For 7 scandium-doped crystals that contain selenium, the distance to the site's neighbours and change in volume per atom were calculated with r2SCAN+D3(BJ) using the unnamed plane-wave code. The values are given below.

| crystal | crystal structure | defect | mean distance to neighbours (Å) | change in volume (%) |
|---|---|---|---|---|
| WMoTe2Se2 | P3m1 | Sc-doped, cell of 24 atoms | 2.72 | 2.36 |
| SnSe2 | CdI2 type | Sc-doped, cell of 27 atoms | 2.71 | -2.23 |
| TaSe2 | P6_3/mmc | Sc-doped, cell of 24 atoms | 2.66 | 2.08 |
| InSe | P-6m2 | Sc-doped, cell of 32 atoms | 2.66 | -0.07 |
| ZrHf3Se3S5 | Cm | Sc-doped, cell of 24 atoms | 2.61 | -1.22 |
| MoSe2 | P6_3/mmc | Sc-doped, cell of 24 atoms | 2.60 | 1.90 |
| WMoSe2S2 | P3m1 | Sc-doped, cell of 48 atoms | 2.54 | 0.88 |

No clear relation between change in volume per atom and distance to the site's neighbours is seen in this table. In terms of distance to the site's neighbours, Sc-doped WMoTe2Se2 comes out on top with 2.72 Å, and Sc-doped WMoSe2S2 at the bottom with 2.54 Å.